Computed mean nearest-neighbour distance, density of states near the Fermi level and work function in films with (10-10) faces

For 10 films with (10-10) faces, the mean nearest-neighbour distance, density of states near the Fermi level and work function were calculated with PBEsol in the unnamed code, and the results are collected in the table.

| crystal | crystal structure | film | mean nearest-neighbour distance (Å) | DOS within 0.2 eV of the Fermi level (states/eV per atom) | work function (eV) |
|---|---|---|---|---|---|
| ThInNi(10-10) | P-62m | 18.8 Å | 2.77 | 0.7 | 3.16 |
| RhPb(10-10) | P6/mmm | 16.4 Å | 2.73 | 0.5 | 4.16 |
| Ti2Cr2Sb3As(10-10) | – | 14 Å, As at the surface | 2.64 | 0.6 | 4.68 |
| Ru(10-10) | – | 12 Å, Ru at the surface | 2.61 | 1.1 | 4.93 |
| PtTeSe(10-10) | P-3m1 | 17.0 Å | 2.58 | 0.4 | 5.18 |
| CuAuGeSn(10-10) | – | 7 Å, Ge at the surface | 2.56 | 0.4 | 4.47 |
| IrMo(10-10) | R-3m | 4.7 Å | 2.52 | 0.9 | 4.89 |
| Al5Ru3Ge(10-10) | – | 15 Å, Ge at the surface | 2.52 | 0.6 | 4.61 |
| TaNbC2(10-10) | P-3m1 | 8.1 Å | 2.18 | 0.4 | 4.66 |
| Zr3C2N(10-10) | P-31m | 4.9 Å | 2.13 | 0.6 | 3.25 |

In this table, the mean nearest-neighbour distance and the work function show no clear relation to each other.